**Calculated mean nearest-neighbour distance, ionisation energy and minimum direct gap of films with (11-20) faces**

For 7 films with (11-20) faces, the mean nearest-neighbour distance, ionisation energy and minimum direct gap given here were calculated with PBEsol, using VASP 6.6.1.

```
crystal,crystal structure,film,mean nearest-neighbour distance (Å),ionisation energy (eV),minimum direct gap (eV)
ScAlO3(11-20),R3c,10.1 Å,1.8979,6.670,3.9
Zn2TeS(11-20),P3m1,4.0 Å,2.3244,5.877,2.9
Cd2HgTeS2(11-20),P3m1,6.4 Å,2.5353,5.544,1.3
CdGeAsP(11-20),R3m,4.1 Å,2.3324,5.509,1.2
AlB3N4(11-20),P3m1,4.0 Å,1.5233,5.292,1.8
MgO2(11-20),R-3m,7.9 Å,1.6578,4.509,2.3
CaCuSb(11-20),P6_3/mmc,6.6 Å,2.6856,4.172,0.4
```

As a rule, though with some exceptions, the crystals with the larger minimum direct gaps also have the higher ionisation energies. MgO2(11-20) goes against this trend. Its minimum direct gap is larger than that of Cd2HgTeS2(11-20), 2.3 eV against 1.3 eV. Yet its ionisation energy is lower, 4.509 eV against 5.544 eV. The ionisation energy is highest for ScAlO3(11-20) and lowest for CaCuSb(11-20), with values of 6.670 eV and 4.172 eV.